# Table of densities of states near the Fermi level for crystals that contain phosphorus

This table holds calculated densities of states near the Fermi level for 7 crystals that contain phosphorus. The method is PW91, the program FLEUR. Relaxation of the structures was done separately, with PBEsol. The mean atomic mass needs no calculation beyond the formula.

```
crystal,structure,mean atomic mass (u),DOS within 0.2 eV of the Fermi level (states/eV per atom)
MnP,Pnma,43.0,1.05
LaFe2P2,I4/mmm,62.5,0.70
Ru2P3,P6_3/mmc,59.0,0.63
CoP,Pnma,45.0,0.51
Na3In3P2,Pmmm,59.4,0.47
WP,WC type,107.4,0.38
In3Sb2P,P3m1,103.2,0.05
```

- The density of states near the Fermi level ranges from 0.05 states/eV per atom for In3Sb2P to 1.05 states/eV per atom for MnP.
- The mean atomic mass mostly falls as the density of states near the Fermi level rises: a higher density of states near the Fermi level tends to mean a lower mean atomic mass.
- Against this tendency, LaFe2P2 has a higher density of states near the Fermi level than CoP (0.70 states/eV per atom against 0.51 states/eV per atom) and yet a higher mean atomic mass (62.5 u against 45.0 u).